# Computed elastic constant C44 and density of states near the Fermi level for a set of crystals of two elements

Using PBE as implemented in the unnamed code, we computed the elastic constant C44 and density of states near the Fermi level of 10 crystals of two elements, and the table shows them side by side.

```
crystal,structure,C44 (GPa),DOS within 0.2 eV of the Fermi level (states/eV per atom)
Pd2Si,I4/mmm,44.45,0.423
ZrAl3,I4/mmm,83.09,0.272
In2Pt,I4/mcm,23.74,0.382
TaN,NiAs type,208.68,0.170
Li2F,CdI2 type,4.36,0.136
TaCo3,Cu3Au type,177.05,0.975
TaW3,R-3m,130.91,0.363
NbO2,P4_2/mnm,92.16,0.524
Ru2W,P-3m1,57.35,0.960
Au7W,Im-3m,40.63,1.328
```

Li2F has the lowest elastic constant C44 in the set, 4.36 GPa, while that of TaN is the highest, at 208.68 GPa. No clear link between density of states near the Fermi level and elastic constant C44 emerges from these rows. With densities of states near the Fermi level of 0.975 states/eV per atom and 0.960 states/eV per atom, TaCo3 and Ru2W are almost level in density of states near the Fermi level, but not in elastic constant C44, where they reach 177.05 GPa and 57.35 GPa.